Formation energy and band gap of crystals of space group P4/mbm

The formation energy and band gap of 11 crystals of space group P4/mbm were calculated with PBE in VASP and are gathered in the table that follows. The mean atomic mass in the table is not a calculated result but follows directly from the chemical formula. Calculated band gaps from PBE usually come out smaller than the measured values.

```
crystal,formation energy (eV/atom),band gap (eV),mean atomic mass (u)
Sr3Hg2,-0.4522,0.000,132.8
CsGeI3,-0.9444,0.634,117.2
SnPbO3,-1.3757,1.420,74.8
NbRuPb2O6,-1.5905,0.000,70.4
Y2MgGe2,-0.8015,0.000,69.5
Sr2ZrPbO6,-2.5035,1.148,57.0
Zr2CrB2,-0.4945,0.000,51.2
Sr2RuSnO6,-1.9915,0.000,49.1
RbScF4,-3.5923,6.053,34.4
RbAlF4,-3.3491,6.921,31.4
LiNbO3,-2.5112,1.755,29.6
```

Sorting the table by formation energy shows the band gap changing in the opposite direction in most cases, if not in all. Compare CsGeI3 with Sr2RuSnO6. The former has the higher formation energy, -0.9444 eV/atom against -1.9915 eV/atom, but its band gap is larger, 0.634 eV against 0.000 eV.